### Point defects in crystals that contain cadmium: calculated change in volume per atom and distance to the site's neighbours

I calculated the change in volume per atom and distance to the site's neighbours of 12 point defects in crystals that contain cadmium with PET-OMat-S in UPET and list the results in the table below.

```
crystal     crystal structure                      defect  change in volume (%)  mean distance to neighbours (Å)
ZnCdSeS                  P3m1                      25% Br                  6.43                           2.7729
Li2ZnCdP2               P-4m2                    12.5% Sn                  4.23                           2.7130
Cd6Te2SeS3               P31m  Br-doped, cell of 36 atoms                  2.07                           3.0082
Be4CdAu3                   R3                    6.25% Zn                  1.90                           2.8557
Zn3Cd2S5                  R3m  Tl-doped, cell of 30 atoms                  1.40                           2.6739
Mn2Cd3Te5                 R3m  Bi-doped, cell of 30 atoms                 -0.49                           2.8199
ZnCdO2                 Pmn2_1  Al-doped, cell of 32 atoms                 -0.93                           1.8185
CdSe              zinc blende                    6.25% Mn                 -0.98                           2.5583
ZnCd2Te2Se               P3m1   S-doped, cell of 24 atoms                 -1.10                           2.6191
Cd3Hg2SeS4              I-4m2  Zn-doped, cell of 30 atoms                 -1.69                           2.3902
CdP2                   I4_122                      25% Ag                 -2.24                           2.5827
CdNiS2                   P3m1                      25% Ga                 -2.94                           2.3256
```

A larger change in volume per atom mostly goes along with a larger distance to the site's neighbours in this set. Compare Al-doped ZnCdO2 and CdP2 with 25% Ag. The change in volume per atom of Al-doped ZnCdO2 is larger (-0.93 % against -2.24 %), but its distance to the site's neighbours is smaller (1.8185 Å against 2.5827 Å), contrary to the tendency. ZnCdSeS with 25% Br shows the largest change in volume per atom in the table, 6.43 %, while CdNiS2 with 25% Ga shows the smallest, -2.94 %.